For 10 point defects in crystals that contain zirconium, the outward shift of the neighbours and maximum shift of a host atom were computed at the PBE+D3(BJ) level with VASP 6.6.1. The table gives the results.

| crystal | crystal structure | defect | mean outward shift of neighbours (Å) | max. shift of a host atom (Å) |
|---|---|---|---|---|
| ZrHfTa2S8 | P2/m | Zr-on-Ta antisite (site 2 of 2), cell of 24 atoms | 0.06 | 0.069 |
| ZrHf2S6 | R-3 | Hf-on-Zr antisite, cell of 36 atoms | -0.02 | 0.020 |
| ZrHfS4 | P-3m1 | Zr vacancy, cell of 23 atoms | -0.04 | 0.070 |
| ZrPCl | P3m1 | Cl vacancy, +0.8% biaxial strain in the (0001) plane, cell of 26 atoms | 0.10 | 0.114 |
| ZrSe2 | CdI2 type | Se-on-Zr antisite, +0.75% biaxial strain in the (0001) plane, cell of 27 atoms | -0.05 | 0.057 |
| ZrTiSe4 | P2/m | Se vacancy (next to 2 Ti and 1 Zr), cell of 23 atoms | 0.34 | 0.356 |
| ZrTe2 | CdI2 type | Zr vacancy, +1% biaxial strain in the (0001) plane, cell of 26 atoms | -0.11 | 1.032 |
| ZrMoTeS3 | P3m1 | Te-on-Mo antisite, cell of 24 atoms | 0.14 | 0.154 |
| ZrHf3Te3Se5 | Pm | Te vacancy (site 2 of 3), cell of 23 atoms | 0.03 | 0.050 |
| ZrCl3 | P6_3/mcm | Zr vacancy, cell of 23 atoms | 0.05 | 0.419 |

Across the table, the maximum shift of a host atom and the outward shift of the neighbours vary without a clear connection. The maximum shift of a host atom is largest for the Zr vacancy in ZrTe2 at 1.032 Å and smallest for the Hf-on-Zr antisite in ZrHf2S6 at 0.020 Å. Crystals that contain hafnium (4 in the table) reach a mean maximum shift of a host atom of 0.052 Å, compared with 0.355 Å for the rest.